## Calculated defect formation energy and maximum shift of a host atom for oxygen vacancies

For 19 oxygen vacancies, the defect formation energy and maximum shift of a host atom were calculated with MACE-MPA-0+D3(BJ) using MACE 0.3.16, and the table gives the results.

```
crystal    crystal structure                                               defect  defect formation energy (eV)  max. shift of a host atom (Å)
Mg5ZnO6                 Cmmm            O vacancy (site 4 of 4), cell of 23 atoms                           6.2                          0.290
SnO2                    I4/m            O vacancy (site 2 of 2), cell of 35 atoms                           4.1                          0.107
PtO2                    Pnnm                          O vacancy, cell of 23 atoms                           2.6                          0.131
Mg3Zn5O8                  Cm            O vacancy (site 4 of 6), cell of 31 atoms                           4.4                          0.297
ZrTi3O8                   Pm            O vacancy (site 8 of 8), cell of 23 atoms                           5.3                          0.368
LaYAl2O6                 R32            O vacancy (6-fold site), cell of 39 atoms                           6.5                          0.314
In2O3                   R-3c                          O vacancy, cell of 29 atoms                           4.3                          0.250
K2NaNb3O9               P3m1            O vacancy (site 3 of 3), cell of 29 atoms                           4.6                          0.287
Sr2HfO4             P4_2/ncm            O vacancy (site 3 of 3), cell of 27 atoms                           7.0                          0.100
MgZnCdO3                P3m1  O vacancy (next to 3 Cd and 3 Zn), cell of 23 atoms                           3.9                          0.174
SiO2                   I-42d                          O vacancy, cell of 23 atoms                           5.7                          0.710
Ba2TiSnO6              Fm-3m                          O vacancy, cell of 39 atoms                           4.3                          0.279
ZrHfSi2O8              I-4m2            O vacancy (site 2 of 2), cell of 35 atoms                           5.8                          0.197
ZrHf3O8                I-42m  O vacancy (next to 1 Hf and 1 Zr), cell of 23 atoms                           5.9                          0.217
SnPbO3                  Cmcm            O vacancy (site 2 of 2), cell of 29 atoms                           3.8                          0.293
Bi2SeO2               I4/mmm                          O vacancy, cell of 24 atoms                           3.4                          0.195
Zn3AlInO6                R3m            O vacancy (site 3 of 6), cell of 32 atoms                           4.8                          0.298
YNbO4                   P2/c            O vacancy (3-fold site), cell of 23 atoms                           5.6                          0.153
GaIn3O6                   R3            O vacancy (site 2 of 2), cell of 39 atoms                           4.7                          0.191
```

Of all entries, the O vacancy in Sr2HfO4 reaches the highest defect formation energy (7.0 eV) and the O vacancy in PtO2 the lowest (2.6 eV). The defect formation energy and the maximum shift of a host atom vary here without an evident connection. With almost equal defect formation energies of 5.7 eV and 5.6 eV, the crystals the O vacancy in SiO2 and the O vacancy in YNbO4 still differ in maximum shift of a host atom, at 0.710 Å and 0.153 Å. For the rest of the table the mean defect formation energy is 4.6 eV, compared with 6.2 eV for the 3 crystals that contain hafnium. Only neutral defects are considered. Atoms are exchanged with the pure elements in the energies given.